# Calculated volume per atom and band gap of crystals of two elements

The calculations used PBEsol+D3(BJ) in VASP and cover 6 crystals of two elements. For each, the table gives the volume per atom and band gap.

| crystal | structure | volume per atom (Å³) | band gap (eV) |
|---|---|---|---|
| Al2O3 | P-3m1 | 11.15 | 2.41 |
| ZnS | wurtzite | 18.74 | 2.29 |
| ZnS | P6_3mc | 18.74 | 2.21 |
| PtTe | R-3m | 21.27 | 0.00 |
| GaSb3 | Fm-3m | 23.08 | 0.00 |
| InAs | zinc blende | 27.40 | 0.00 |

There is a tendency for the volume per atom to be smaller where the band gap is larger. Measured band gaps are usually larger than those obtained with PBEsol+D3(BJ).